## Table of volume per atom and density for crystals that contain sulfur

For 11 crystals that contain sulfur, the volume per atom and density were calculated at the PW91 level using SIESTA 5.4.2. The results are collected in the following table. Note on the columns: the mean atomic mass is obtained from the formula, not from the calculations.

| crystal | volume per atom (Å³) | density (g/cm³) | mean atomic mass (u) |
|---|---|---|---|
| PtS (P4_2/mmc) | 19.2 | 9.8 | 113.6 |
| Cd4Se3S (R3m) | 28.8 | 5.2 | 89.8 |
| Cd2SeS (P3m1) | 27.4 | 5.1 | 84.0 |
| Zn2TeS (P-4m2) | 24.3 | 5.0 | 72.6 |
| TaSnS4 (Cmmm) | 23.1 | 5.1 | 71.3 |
| ZnCu2SnSe2S2 (P-4) | 22.3 | 5.0 | 66.7 |
| Ge2SeS (R-3m) | 22.0 | 4.8 | 64.1 |
| CdCu4S5 (R3m) | 19.3 | 4.5 | 52.7 |
| KNbS2 (P6_3/mmc) | 20.5 | 4.0 | 49.0 |
| LiNbS2 (P6_3/mmc) | 16.2 | 4.2 | 41.0 |
| KS (P-62m) | 31.0 | 1.9 | 35.6 |

The density is highest for PtS and lowest for KS, at 9.8 g/cm³ and 1.9 g/cm³ respectively. A higher density mostly goes with a higher mean atomic mass in this table. Compare TaSnS4 and Zn2TeS: the density is 5.1 g/cm³ for TaSnS4 and 5.0 g/cm³ for Zn2TeS, so TaSnS4 has the higher density. Its mean atomic mass, however, is lower: 71.3 u against 72.6 u. Why is Zn2TeS less dense than TaSnS4 despite its heavier atoms? Its atoms take up more room (24.3 Å³ against 23.1 Å³), and density is mean atomic mass over volume per atom.